**Results for oxygen-doped crystals that contain nitrogen: calculated change in volume per atom, distance to the site's neighbours and substitution energy**

This table reports calculated change in volume per atom, distance to the site's neighbours and substitution energy for 9 oxygen-doped crystals that contain nitrogen. All values come from r2SCAN+rVV10 calculations performed in the unnamed code.

| crystal | crystal structure | defect | change in volume (%) | mean distance to neighbours (Å) | substitution energy (eV) |
|---|---|---|---|---|---|
| AlGa5P3N3 | P3m1 | O-doped, cell of 36 atoms | 2.1 | 2.2066 | -1.6 |
| HfTi2N3 | P2/m | O-doped, cell of 24 atoms | 0.2 | 2.2331 | -1.4 |
| ZrHf2Ta3N6 | P3m1 | O-doped, cell of 48 atoms | 0.2 | 2.2737 | -0.8 |
| Hf5N4 | R-3m | O-doped, cell of 36 atoms | 0.1 | 2.3391 | -0.9 |
| Sc3Ga2InN6 | Cm | O-doped, cell of 24 atoms | 0.0 | 2.2676 | -2.2 |
| W2N3 | P6_3/mmc | O-doped, cell of 40 atoms | -0.1 | 2.0573 | -3.2 |
| Hf3ZnN | Cmcm | O-doped, cell of 30 atoms | -0.1 | 2.2653 | -1.3 |
| Sc2InN3 | P-3m1 | O-doped, cell of 24 atoms | -0.2 | 2.2936 | -2.3 |
| BN | R3m | O-doped, cell of 64 atoms | -1.3 | 1.4918 | 1.7 |

Within this set, the distance to the site's neighbours offers no reliable guide to the change in volume per atom.